## Computed bulk modulus and elastic constant C33 for crystals that contain antimony

Calculated values of the bulk modulus and elastic constant C33 for 17 crystals that contain antimony are summarized below. The calculations used rev-vdW-DF2 as implemented in CP2K 2026.2.

| crystal | bulk modulus (GPa) | C33 (GPa) |
|---|---|---|
| K2Pb2SbP (P3m1) | 21 | 25.9 |
| K2Sn2SbP (P3m1) | 25 | 34.8 |
| BaLiSb (P-6m2) | 30 | 62.5 |
| ScGe2SbTe5 (R3m) | 31 | 38.1 |
| Ag2PbSbI (P3m1) | 32 | 40.0 |
| SnBiSbTe4 (R3m) | 33 | 41.0 |
| GeBiSbTe4 (R3m) | 34 | 42.2 |
| BaMg2Sb2 (P-3m1) | 36 | 66.5 |
| BiSbSe3 (R3m) | 37 | 42.3 |
| Sb2Se3 (R-3m) | 38 | 42.8 |
| GeSb2Se4 (R3m) | 38 | 43.9 |
| ScSbTeSe2 (R3m) | 40 | 58.4 |
| Sb2S3 (R-3m) | 41 | 45.2 |
| Sb2Te2S (R3m) | 44 | 56.7 |
| AlGaSbAs (R3m) | 53 | 112.0 |
| CaYSbS (P4/mmm) | 59 | 136.1 |
| InBSbN (P3m1) | 83 | 202.5 |

In general, the bulk modulus is higher where the elastic constant C33 is higher, with some exceptions. BaLiSb runs against this trend. Its elastic constant C33 is higher than that of BiSbSe3 (62.5 GPa against 42.3 GPa), yet its bulk modulus is lower (30 GPa against 37 GPa). Among these crystals, InBSbN has the highest bulk modulus, 83 GPa, and K2Pb2SbP the lowest, 21 GPa.